## Density, elastic constant C12 and lattice parameter a in crystals with the bcc structure

For this comparison I took 10 crystals with the bcc structure and calculated their density, elastic constant C12 and lattice parameter a with PET-OMAD-S, using UPET 0.3.1.

```
crystal  density (g/cm³)  C12 (GPa)   a (Å)
Au                19.262     169.25  3.2383
Ta                17.010     163.36  3.2814
Tl                11.913      33.12  3.8480
Sb                 7.795      59.61  3.7296
In                 7.380      40.67  3.7245
Zr                 6.958      88.62  3.5181
V                  6.536     136.24  2.9581
Mg                 1.801      34.88  3.5519
Rb                 1.681       4.27  5.5275
Ca                 1.662      16.03  4.3107
```

Of all the crystals in the table, Au has the highest elastic constant C12, 169.25 GPa. The lowest elastic constant C12, 4.27 GPa, belongs to Rb. Crystals with a larger lattice parameter a mostly turn out to have a lower elastic constant C12. Sb and Mg break the pattern. With 3.7296 Å, Sb has the larger lattice parameter a (against 3.5519 Å for Mg), while its elastic constant C12 of 59.61 GPa is higher than the 34.88 GPa of Mg.